For 7 sheets that contain tellurium, the table gives the work function and density of states near the Fermi level as calculated with r2SCAN in VASP. Structural relaxation was carried out beforehand with r2SCAN+D3(BJ).

\begin{tabular}{lrrr}
\hline
crystal & form & work function (eV) & DOS within 0.2 eV of the Fermi level (states/eV per atom) \\
\hline
WTe2 & 2 layers & 4.619 & 0.148 \\
PtTe & single layer & 4.721 & 0.512 \\
HfTe2 & single layer & 4.765 & 0.186 \\
TiTe2 & 5 layers & 4.974 & 0.412 \\
ZrHfTe2Se2 & single layer & 4.998 & 0.107 \\
SnTeS & 2 layers & 5.016 & 0.254 \\
In2Te3 & 2 layers & 5.504 & 0.315 \\
\hline
\end{tabular}

PtTe has the highest density of states near the Fermi level in the table (0.512 states/eV per atom), and ZrHfTe2Se2 has the lowest density of states near the Fermi level (0.107 states/eV per atom). For these crystals, density of states near the Fermi level and work function are not clearly related.